## Calculated electron affinity, minimum direct gap and ionisation energy for films that contain arsenic

This table collects 10 films that contain arsenic. Their electron affinity, minimum direct gap and ionisation energy were calculated with VASP at the HSE06 level. Before these calculations, the crystal structures had been relaxed with LDA.

```json
[
  {"crystal": "In3As2P(010)", "crystal structure": "Imm2", "film": "12.7 Å", "electron affinity (eV)": 3.73, "minimum direct gap (eV)": 1.6, "ionisation energy (eV)": 5.3},
  {"crystal": "InAgAsI(11-20)", "crystal structure": "R3m", "film": "8.6 Å", "electron affinity (eV)": 3.67, "minimum direct gap (eV)": 2.1, "ionisation energy (eV)": 5.8},
  {"crystal": "B2SbAs(11-20)", "crystal structure": "R3m", "film": "7.0 Å", "electron affinity (eV)": 4.41, "minimum direct gap (eV)": 1.5, "ionisation energy (eV)": 5.4},
  {"crystal": "AlAs(10-10)", "crystal structure": "wurtzite", "film": "13.8 Å", "electron affinity (eV)": 3.63, "minimum direct gap (eV)": 2.4, "ionisation energy (eV)": 5.8},
  {"crystal": "Al3GaAsP3(11-20)", "crystal structure": "R3m", "film": "7.8 Å", "electron affinity (eV)": 4.05, "minimum direct gap (eV)": 2.3, "ionisation energy (eV)": 6.0},
  {"crystal": "CaBe2As2(11-20)", "crystal structure": "P-3m1", "film": "5.7 Å", "electron affinity (eV)": 3.21, "minimum direct gap (eV)": 1.8, "ionisation energy (eV)": 4.5},
  {"crystal": "In3SbAsP(100)", "crystal structure": "Imm2", "film": "8.6 Å", "electron affinity (eV)": 3.64, "minimum direct gap (eV)": 1.4, "ionisation energy (eV)": 5.0},
  {"crystal": "AlIn2As2P(010)", "crystal structure": "Cm", "film": "8.3 Å", "electron affinity (eV)": 3.68, "minimum direct gap (eV)": 2.1, "ionisation energy (eV)": 5.6},
  {"crystal": "In3AsP2(11-20)", "crystal structure": "P3m1", "film": "4.2 Å", "electron affinity (eV)": 3.30, "minimum direct gap (eV)": 2.5, "ionisation energy (eV)": 5.6},
  {"crystal": "GaInAsP(11-20)", "crystal structure": "R3m", "film": "8.1 Å", "electron affinity (eV)": 3.64, "minimum direct gap (eV)": 2.1, "ionisation energy (eV)": 5.5}
]
```

If you sort by ionisation energy, Al3GaAsP3(11-20) comes out on top with 6.0 eV, while CaBe2As2(11-20) sits at the bottom with 4.5 eV. Looking at ionisation energy and minimum direct gap side by side, most crystals with a higher ionisation energy also show a larger minimum direct gap. One exception is InAgAsI(11-20). Its ionisation energy is higher than that of In3AsP2(11-20) (5.8 eV against 5.6 eV), yet its minimum direct gap is smaller (2.1 eV against 2.5 eV). Of the crystals in the table, 3 contain aluminium. Their mean ionisation energy is 5.8 eV, while the rest average 5.3 eV.